Below are 13 crystals of space group R-3. The band gaps shown for them are vdW-DF-cx results from SIESTA. All structures had already been relaxed with PBEsol. The values here were calculated on those structures. The mean atomic mass is the exception among the columns. It follows from the formula alone.

| crystal | band gap (eV) | mean atomic mass (u) |
|---|---|---|
| CaLa2MnO6 | 1.743 | 47 |
| NaMo6Se8 | 0.000 | 82 |
| LiNbO3 | 3.900 | 30 |
| AgSbO3 | 0.000 | 56 |
| Al3GaS6 | 1.260 | 34 |
| Al3GaSe6 | 0.180 | 62 |
| La2MgMnO6 | 1.621 | 45 |
| Ba2Zr2Ge3O12 | 3.258 | 46 |
| Al3GaO6 | 4.751 | 25 |
| CdSnO3 | 1.080 | 56 |
| Li2NbBiO6 | 1.310 | 41 |
| Ge | 0.000 | 73 |
| NaSbO3 | 2.803 | 39 |

Now follow one group down the periodic table: Al3GaO6 4.751 eV, Al3GaS6 1.260 eV, Al3GaSe6 0.180 eV. Only one element changes. The band gap falls at each step. The mean atomic mass and the band gap tend to go opposite ways. A higher mean atomic mass usually comes with a smaller band gap. There can be exceptions. Ba2Zr2Ge3O12 and Al3GaS6 break the pattern. The mean atomic mass of Ba2Zr2Ge3O12 is higher: 46 u against 34 u. But its band gap is larger: 3.258 eV against 1.260 eV. Now split the table. 9 crystals contain oxygen. Their mean band gap is 2.274 eV. The others average 0.360 eV.